Below are the mean nearest-neighbour distance and density of 10 crystals of two elements. They were calculated with rev-vdW-DF2. The program was CP2K. The column for mean atomic mass needs no calculation. It is taken from the chemical formula.

```
crystal  structure  mean nearest-neighbour distance (Å)  density (g/cm³)  mean atomic mass (u)
RbI      rock salt                                3.671             3.56                106.18
LaTe     rock salt                                3.244             6.48                133.25
YAu2        I4/mmm                                2.996            12.90                160.95
Sr2N          R-3m                                2.615             3.54                 63.08
CoSi         P2_13                                2.316             6.70                 43.51
Nb3C2        P-3m1                                2.175             7.75                 60.55
KO        P6_3/mmc                                2.152             2.56                 27.55
HfF4          P2/c                                2.101             7.14                 50.90
TaB2        P6/mmm                                1.998            12.30                 67.52
BP        wurtzite                                1.964             2.95                 20.89
```

RbI has the largest mean nearest-neighbour distance in the table, at 3.671 Å. BP has the smallest, at 1.964 Å. As a rule, a higher mean atomic mass goes with a larger mean nearest-neighbour distance in this table. Compare TaB2 with CoSi. The mean atomic mass is higher for TaB2 (67.52 u against 43.51 u). The mean nearest-neighbour distance is smaller for TaB2 (1.998 Å against 2.316 Å). This runs against the tendency.